The table below lists the band gap and density of 21 crystals that contain sulfur. I calculated all values with LDA in CP2K 2026.2.

| crystal | band gap (eV) | density (g/cm³) |
|---|---|---|
| AlIn3S4 (I-42m) | 0.00 | 4.62 |
| InS (R3m) | 0.61 | 4.88 |
| Mg2CdHg2Te3S2 (Cm) | 0.28 | 5.75 |
| SiSeS (P2/m) | 0.43 | 4.03 |
| Si2Se3S (P1) | 1.79 | 3.52 |
| Cd2TeS (R-3m) | 0.00 | 6.95 |
| Cd4TeS3 (Pmm2) | 0.30 | 5.29 |
| Hg5Te4S (R3m) | 0.00 | 8.02 |
| MgZnS2 (P-4m2) | 2.43 | 3.12 |
| Cd6Te3Se2S (C2/m) | 0.00 | 7.24 |
| Cd4TeSeS2 (Cm) | 0.27 | 5.48 |
| Zr2Te2SeS (P3m1) | 0.00 | 5.91 |
| Mg2Zn3S5 (R3m) | 2.17 | 3.35 |
| MgCdSeS (R3m) | 1.43 | 4.11 |
| SnS2 (Fd-3m) | 0.91 | 4.54 |
| TiSi4Sn3S16 (I-4m2) | 0.35 | 3.32 |
| ZrSnSe3S (Cm) | 0.24 | 5.54 |
| SnS2 (rutile) | 0.00 | 4.46 |
| NaMoS3 (cubic perovskite) | 0.00 | 3.53 |
| In2CuS4 (spinel) | 0.00 | 5.01 |
| PbSnS2 (P4/mmm) | 0.00 | 6.82 |

The density and the band gap largely move against each other: the higher the one, the smaller the other, as a rule. Cd4TeS3 and NaMoS3 break the pattern. With 5.29 g/cm³, Cd4TeS3 has the higher density (against 3.53 g/cm³ for NaMoS3), while its band gap of 0.30 eV is larger than the 0.00 eV of NaMoS3. SiSeS and MgCdSeS have almost the same density, 4.03 g/cm³ and 4.11 g/cm³, but clearly different band gaps: 0.43 eV and 1.43 eV. The densities range from 3.12 g/cm³ for MgZnS2 up to 8.02 g/cm³ for Hg5Te4S. The 7 crystals that contain tellurium have a mean density of 6.38 g/cm³, the others one of 4.35 g/cm³.